**Table of change in volume per atom and distance to the site's neighbours for point defects in crystals that contain silicon**

We look at 14 point defects in crystals that contain silicon. The table gives their change in volume per atom and distance to the site's neighbours. The values were calculated in GPAW 26.7.0 with PBEsol.

```
crystal,crystal structure,defect,change in volume (%),mean distance to neighbours (Å)
SiO2,P4_32_12,25% B,-12.4,1.4582
Si,diamond,3.12% P,-0.9,2.3342
SiGe,P-6m2,6.25% P,-0.7,2.3654
CdSiP2,I-42d,10% Zn,-1.1,2.3941
SiGe3,P3m1,"Al-doped, cell of 32 atoms",0.5,2.4476
Si2Ge3Sn,Imm2,"V-doped, cell of 30 atoms",-2.0,2.4564
TaMnSi,P-62m,"Ge-doped, cell of 27 atoms",0.6,2.4758
SiGe2Sn,Pmm2,12.5% P,0.4,2.5257
Si3Ge3Sn2,P3m1,"In-doped, cell of 32 atoms",-0.4,2.5363
Si7Ge,Cm,3.57% Mg,1.7,2.5620
SiGe5Sn2,P3m1,25% In,-0.2,2.5935
RuSi,P2_13,25% Al,0.9,2.6902
PdPt3Si4,Pmc2_1,16.7% Ga,1.6,2.7148
HfTaSi,Fmmm,25% Nb,0.2,3.0712
```

- The distance to the site's neighbours ranges from 1.4582 Å for SiO2 with 25% B to 3.0712 Å for HfTaSi with 25% Nb.
- Sort the crystals by distance to the site's neighbours. The change in volume per atom then mostly grows as well. So a larger distance to the site's neighbours tends to mean a larger change in volume per atom.
- The trend has exceptions. One is In-doped Si3Ge3Sn2. Its distance to the site's neighbours is 2.5363 Å, above the 2.4476 Å of Al-doped SiGe3. But its change in volume per atom, −0.4 %, is smaller than the 0.5 % of Al-doped SiGe3.
- SiGe5Sn2 with 25% In and Ge-doped TaMnSi give a second exception. SiGe5Sn2 with 25% In has the larger distance to the site's neighbours, 2.5935 Å against 2.4758 Å. Yet its change in volume per atom is smaller, at −0.2 % against 0.6 % for Ge-doped TaMnSi.